We calculate the band gap and effective hole mass of 17 crystals that contain aluminium with r2SCAN, using GPAW 26.7.0, and collect the results below. The crystal structures come from an earlier relaxation with PBE. We take the mean atomic mass from the formula. It is not a calculation result.

```
crystal        structure  band gap (eV)  mean atomic mass (u)  hole mass (mₑ)
AlGaInAs3           P3m1            0.4                 72.72            0.11
Al2Ga2Sb3As           Cm            0.6                 79.20            0.13
Al2GaIn3As4P2         C2            1.0                 69.15            0.16
Al3In3As4P2         C222            1.3                 65.59            0.19
AlGa3AsP3             Cm            1.8                 50.50            0.23
Al4Ga2SbAs4P        C222            1.4                 58.32            0.24
Al2GaAs2P          I-4m2            1.7                 50.75            0.24
AlInP2             P-4m2            1.9                 50.94            0.27
AlInCdTe4            I-4            1.7                109.23            0.31
AlAgTe2            I-42d            1.5                 97.51            0.32
Al3AsP2             P3m1            1.7                 36.30            0.33
Al4Sb2AsP           Fmm2            1.2                 57.17            0.36
Al3AsP2             Pmm2            1.6                 36.30            0.43
InAlN2                Cm            1.5                 42.45            0.44
Al3GaIn2N6          P31m            1.9                 38.70            0.52
Al5GaN6               R3            4.3                 24.06            0.69
Al2SeS            Pmn2_1            2.1                 41.25            0.97
```

The effective hole mass ranges from 0.11 mₑ for AlGaInAs3 up to 0.97 mₑ for Al2SeS. Crystals with a higher mean atomic mass mostly have a smaller effective hole mass. One exception is AlInCdTe4 compared with Al3In3As4P2. Its mean atomic mass is higher (109.23 u against 65.59 u), while its effective hole mass is larger (0.31 mₑ against 0.19 mₑ). Splitting the table, the 10 crystals that contain arsenic give a mean effective hole mass of 0.24 mₑ, the remaining ones 0.50 mₑ.